**Results for films that contain zinc: mean nearest-neighbour distance and surface energy**

Using UPET at the PET-MAD-S 1.6+D3(BJ) level, I obtained the mean nearest-neighbour distance and surface energy of 12 films that contain zinc, as listed below.

| crystal | crystal structure | film | mean nearest-neighbour distance (Å) | surface energy (J/m²) |
|---|---|---|---|---|
| ZnCd4Te4Se(100) | I-4m2 | 9.0 Å | 2.68 | 0.4 |
| ZnCd2Te3(100) | I-4m2 | 4.6 Å | 2.67 | 0.4 |
| ZnCdTe2(100) | Pmn2_1 | 4.5 Å | 2.62 | 0.3 |
| ZnInAsSe(11-20) | R3m | 16.7 Å | 2.47 | 0.6 |
| BaZnPF(100) | P4/nmm | 6.3 Å | 2.45 | 0.9 |
| ZnCd2SeS2(11-20) | P3m1 | 6.2 Å | 2.40 | 0.6 |
| ZnBe3Cd2Te3Se3(10-10) | P31m | 18.3 Å | 2.35 | 0.5 |
| CdZnS2(11-20) | R3m | 9.9 Å | 2.34 | 0.6 |
| Zn3Cd2S5(11-20) | R3m | 5.9 Å | 2.32 | 0.6 |
| Zn3SeS2(010) | Imm2 | 11.6 Å | 2.30 | 0.7 |
| MgZnO2(11-20) | P3m1 | 4.9 Å | 1.90 | 1.6 |
| ZnSiN2(11-20) | R3m | 9.2 Å | 1.75 | 1.5 |

- I find the largest mean nearest-neighbour distance for ZnCd4Te4Se(100) (2.68 Å) and the smallest for ZnSiN2(11-20) (1.75 Å).
- Crystals with a higher surface energy mostly have a smaller mean nearest-neighbour distance.
- Not every pair follows this. For BaZnPF(100) the surface energy is 0.9 J/m² and for Zn3Cd2S5(11-20) it is 0.6 J/m², so BaZnPF(100) has the higher surface energy, yet the mean nearest-neighbour distance of BaZnPF(100), 2.45 Å, is larger than that of Zn3Cd2S5(11-20), 2.32 Å.